### Calculated Poisson's ratio and transverse speed of sound of crystals of three elements

This table gives the Poisson's ratio and transverse speed of sound of 8 crystals of three elements. The values come from PET-OMAD-S calculations run in UPET.

| crystal | Poisson's ratio | transverse speed of sound (km/s) |
|---|---|---|
| WMo5N6 (C2/m) | 0.26 | 4.36 |
| HfNbSi4 (F222) | 0.21 | 3.89 |
| Si4SnC (P1) | 0.27 | 3.77 |
| SiGe3Sn2 (Cm) | 0.28 | 2.36 |
| Cu2AgPd (P4/mmm) | 0.35 | 2.15 |
| SrPt2Si (P6_222) | 0.34 | 2.04 |
| Zn2TeSe (R-3m) | 0.32 | 1.97 |
| HgCdSe2 (P3m1) | 0.38 | 1.39 |

The Poisson's ratio ranges from 0.21 for HfNbSi4 to 0.38 for HgCdSe2. As a rule, a higher Poisson's ratio comes with a lower transverse speed of sound. The trend is clear but not strict.

Against the trend, the transverse speed of sound of Cu2AgPd is higher than that of Zn2TeSe, at 2.15 km/s against 1.97 km/s. This holds although the Poisson's ratio of Cu2AgPd is higher, at 0.35 against 0.32. The mean Poisson's ratio is 0.28 for the 4 crystals that contain silicon. It is 0.33 for the remaining crystals.